### Calculated values of electron affinity and minimum direct gap for films that contain silicon

For 12 films that contain silicon, I calculated the electron affinity and minimum direct gap with LDA as implemented in CP2K. The results are collected in the following table.

\begin{tabular}{lrrrr}
\hline
crystal & crystal structure & film & electron affinity (eV) & minimum direct gap (eV) \\
\hline
Si3Se2O4(100) & – & 8 Å, Se at the surface & 2.1 & 3.87 \\
SiC(10-10) & P6\_3mc & 10.7 Å, H-capped & 2.3 & 2.62 \\
SiGe5(100) & Imm2 & 6.0 Å, H-capped & 2.8 & 1.49 \\
Si3Ge(100) & Pmn2\_1 & 3.9 Å, H-capped & 2.9 & 2.12 \\
SiGe(001) & Pmma & 5.5 Å, H-capped & 3.1 & 1.90 \\
Si2Ge(11-20) & P3m1 & 7.8 Å, H-capped & 3.3 & 1.19 \\
Si5Ge(11-20) & P3m1 & 7.7 Å, H-capped & 3.4 & 1.17 \\
Si2Ge3Sn(010) & Imm2 & 18.0 Å, H-capped & 3.5 & 0.50 \\
Si2Ge2SnC(100) & Imm2 & 3.8 Å & 4.2 & 1.22 \\
Si15As2N18(0001) & – & 7 Å, As at the surface & 4.3 & 1.13 \\
SiGe2Pb(11-20) & P3m1 & 4.2 Å & 4.6 & 0.48 \\
SnSiO4(010) & Cmmm & 9.7 Å & 5.9 & 1.53 \\
\hline
\end{tabular}

As a rule, though with some exceptions, I find a smaller electron affinity for crystals whose minimum direct gap is larger. The tendency does not hold for SnSiO4(010) and Si5Ge(11-20). The minimum direct gap of SnSiO4(010) is larger (1.53 eV, against 1.17 eV for Si5Ge(11-20)). Its electron affinity is larger (5.9 eV, against 3.4 eV). The minimum direct gap ranges from 0.48 eV for SiGe2Pb(11-20) to 3.87 eV for Si3Se2O4(100).